The effective electron mass and band gap of crystals that contain aluminium

Collected here are the effective electron mass and band gap of 6 crystals that contain aluminium, as obtained from LDA calculations in Elk 10.4.9. The crystal structures had been relaxed beforehand with r2SCAN. Derived from the formula alone, the mean atomic mass is not a calculated result.

| crystal | structure | mean atomic mass (u) | electron mass (mₑ) | band gap (eV) |
|---|---|---|---|---|
| ScAl3N4 | Pm-3m | 23 | 0.4 | 1.9 |
| Al3InN4 | Pm-3m | 31 | 0.4 | 1.9 |
| MgZrAlIr | F-43m | 84 | 1.2 | 0.9 |
| ScAlN2 | P4/mmm | 25 | 0.2 | 0.6 |
| Al3SbAs2 | P3m1 | 59 | 0.1 | 0.5 |
| TaAlPt | half-Heusler | 134 | 0.1 | 0.5 |

On the whole, a larger effective electron mass goes with a larger band gap in this table. For MgZrAlIr and ScAl3N4 the tendency does not hold. With 1.2 mₑ, the effective electron mass of MgZrAlIr is larger than the 0.4 mₑ of ScAl3N4, yet its band gap, 0.9 eV, is smaller than 1.9 eV.